### Poisson's ratio, volume per atom and transverse speed of sound of crystals that contain iron

The table lists the Poisson's ratio, volume per atom and transverse speed of sound of 10 crystals that contain iron. All values were calculated with PET-OMat-S in UPET.

```
crystal	structure	Poisson's ratio	volume per atom (Å³)	transverse speed of sound (km/s)
FeN	I4/mmm	0.27	8.209	4.07
FeCoB	Ima2	0.28	8.874	3.96
FeNiP	Pm	0.33	11.033	3.28
Mn3Fe5	Cmm2	0.30	11.264	2.99
FeCoNiCu	Pmm2	0.32	11.264	2.78
Mn3Fe3Ge2	Pmmn	0.31	11.616	3.20
TaAlFe2	Heusler	0.24	12.852	3.69
MnFeCo3Pt3	P4mm	0.23	13.155	2.48
FePd3	Cu3Au type	0.30	14.691	2.49
FeMoSn	P6_3/mmc	0.38	15.769	2.00
```

Crystals with a larger volume per atom mostly have a lower transverse speed of sound. TaAlFe2 is an exception. Its volume per atom is larger than that of Mn3Fe5 (12.852 Å³ against 11.264 Å³). But its transverse speed of sound is higher: 3.69 km/s against 2.99 km/s. The largest value of the volume per atom is 15.769 Å³, for FeMoSn. The smallest is 8.209 Å³, for FeN.